## Results for crystals that contain tantalum: Fermi velocity and transverse speed of sound

The table below lists the Fermi velocity and transverse speed of sound of 6 crystals that contain tantalum, as they were calculated with AM05 in SIESTA.

```
crystal                mean Fermi velocity (×10⁵ m/s)  transverse speed of sound (km/s)
TaNiSi (half-Heusler)                            3.88                             2.843
TaGe (rock salt)                                 5.96                             2.337
TaB (rock salt)                                  6.38                             3.627
TaMoC2 (P4/mmm)                                  7.09                             4.203
TaNbC2 (P4/mmm)                                  8.74                             4.340
TaC (rock salt)                                  9.79                             3.970
```

- The values of the transverse speed of sound spanned the range between TaGe, with 2.337 km/s, and TaNbC2, with 4.340 km/s.
- The Fermi velocity and the transverse speed of sound went largely together: a higher Fermi velocity usually came with a higher transverse speed of sound.
- An exception was found in TaGe and TaNiSi. Although the Fermi velocity was higher for TaGe (5.96 ×10⁵ m/s) than for TaNiSi (3.88 ×10⁵ m/s), the transverse speed of sound of TaGe was lower: 2.337 km/s against 2.843 km/s.
- Averaged over the 3 crystals that contain carbon, the transverse speed of sound came to 4.171 km/s, against 2.936 km/s for the remaining crystals.